Here you find 16 films that contain silicon with their ionisation energy and minimum direct gap, each calculated with r2SCAN+rVV10 in VASP. All calculations use geometries relaxed beforehand with PBE.

| crystal | crystal structure | film | ionisation energy (eV) | minimum direct gap (eV) |
|---|---|---|---|---|
| SiO2(0001) | P3_221 | 7.3 Å | 8.82 | 3.99 |
| TiSiO4(100) | Cmmm | 12.6 Å | 8.01 | 1.76 |
| SnSiO4(100) | – | 9 Å, O at the surface | 7.80 | 2.37 |
| Si2SO3(001) | – | 7 Å, S at the surface | 7.36 | 3.33 |
| Si2SeO3(001) | – | 7 Å, Se at the surface | 6.75 | 2.85 |
| Si3N4(0001) | – | 7 Å, N at the surface | 6.01 | 2.25 |
| MgSiP2(010) | Pna2_1 | 12.1 Å | 5.88 | 2.02 |
| MgSiO3(0001) | R-3 | 9.1 Å | 5.49 | 4.85 |
| Si15Sb2N18(0001) | – | 7 Å, Sb at the surface | 5.44 | 1.77 |
| SiSnSeO3(100) | – | 9 Å, Se at the surface | 5.33 | 0.55 |
| SiC(10-10) | wurtzite | 10.7 Å, H-capped | 5.16 | 3.42 |
| TiSi3C4(11-20) | P3m1 | 7.8 Å | 4.88 | 0.99 |
| SiGe3(10-10) | P6_3mc | 7.0 Å, H-capped | 4.75 | 1.29 |
| SiGe5(11-20) | P3m1 | 8.1 Å, H-capped | 4.68 | 1.47 |
| SiSn(0001) | P-6m2 | 21.1 Å, H-capped | 4.52 | 0.37 |
| Si3Pb2C5(100) | C2 | 15.0 Å | 4.17 | 1.13 |

- Sort the table by ionisation energy, and the minimum direct gap mostly increases along with it.
- The tendency breaks for TiSiO4(100) and SiC(10-10). With 8.01 eV against 5.16 eV, the ionisation energy of TiSiO4(100) is higher, yet its minimum direct gap (1.76 eV) is smaller than that of SiC(10-10) (3.42 eV).
- The ionisation energy ranges from 4.17 eV for Si3Pb2C5(100) up to 8.82 eV for SiO2(0001).